The 11 point defects in crystals that contain germanium below are listed with their distance to the site's neighbours and change in volume per atom, computed by PBE in CP2K.

```
crystal,crystal structure,defect,mean distance to neighbours (Å),change in volume (%)
HfGeSn2O8,Imm2,25% Bi,2.22,3.218
Ge3Sn,P3m1,11.1% Sb,2.70,0.373
Ti4Co7Ge6,Im-3m,"Pt-doped, cell of 34 atoms",2.50,2.063
SiGe3,R3m,"Al-doped, cell of 28 atoms",2.48,0.206
Si2Ge,Pm,6.25% Ga,2.43,0.795
Ge15Sn,Cm,"P-doped, cell of 32 atoms",2.47,-0.375
GeO2,P3_221,16.7% N,1.86,1.352
Si3Ge5,P3m1,20% Ga,2.49,0.375
Ge,P6_3/mmc,12.5% In,2.69,5.703
Ge4Sn,Imm2,12.5% As,2.54,2.259
ZrPtGe,half-Heusler,"Ti-doped, cell of 24 atoms",2.62,-1.174
```

Ge with 12.5% In has the largest change in volume per atom in the table, 5.703 %. The smallest is that of Ti-doped ZrPtGe, -1.174 %. The data show no systematic dependence of distance to the site's neighbours on change in volume per atom.